For this exercise we take 11 crystals with the bcc structure and tabulate their density of states near the Fermi level and Fermi velocity. Every value was calculated with LDA, using FLEUR. Before these calculations were made, each structure was relaxed using PBEsol.

```
crystal,DOS within 0.2 eV of the Fermi level (states/eV per atom),mean Fermi velocity (×10⁵ m/s)
Nd,7.840,0.9
La,2.813,3.1
Gd,2.701,2.4
Ti,2.125,3.1
Cs,1.272,5.3
Sr,1.072,2.9
Re,1.007,7.6
Pt,0.939,7.0
Mo,0.630,8.0
Pb,0.572,13.4
Li,0.491,8.2
```

The highest density of states near the Fermi level in the table belongs to Nd, at 7.840 states/eV per atom, and the lowest to Li, at 0.491 states/eV per atom. Crystals with a higher density of states near the Fermi level tend, on the whole, to have a lower Fermi velocity. This does not hold for every pair. Although the density of states near the Fermi level of La (2.813 states/eV per atom) is higher than that of Sr (1.072 states/eV per atom), the Fermi velocity of La is higher: 3.1 ×10⁵ m/s against 2.9 ×10⁵ m/s.